## Calculated minimum direct gap, ionisation energy and electron affinity: single layers

Below are minimum direct gap, ionisation energy and electron affinity for 14 single layers. The values were computed with HSE06@PBE, using GPAW. The calculations use structures relaxed earlier with r2SCAN+D3(BJ).

| crystal | minimum direct gap (eV) | ionisation energy (eV) | electron affinity (eV) |
|---|---|---|---|
| PbF4 | 5.2 | 11.969 | 7.42 |
| AlCl3 | 7.1 | 8.884 | 1.79 |
| PtO2 | 3.8 | 8.108 | 4.83 |
| CdBr2 | 4.4 | 7.988 | 3.56 |
| ZrPbBr6 | 4.0 | 7.531 | 3.50 |
| LaI3 | 5.2 | 7.395 | 2.26 |
| AgNO2 | 3.3 | 7.288 | 4.71 |
| ZrBrN | 3.1 | 7.053 | 3.90 |
| SnSe2 | 1.8 | 6.460 | 5.00 |
| ZrHfSe3S | 1.5 | 6.161 | 4.77 |
| ZrHf2Se5S | 1.7 | 6.112 | 4.61 |
| AuBr | 2.9 | 5.813 | 2.89 |
| InTe | 2.2 | 5.764 | 3.58 |
| GeAs | 2.2 | 5.508 | 3.40 |

In most cases, the higher the ionisation energy, the larger the minimum direct gap. Compare ZrHfSe3S and GeAs: ionisation energy 6.161 eV against 5.508 eV, minimum direct gap 1.5 eV against 2.2 eV. Here the higher ionisation energy comes with a minimum direct gap that is smaller. Of the crystals listed, PbF4 has the highest ionisation energy and GeAs the lowest.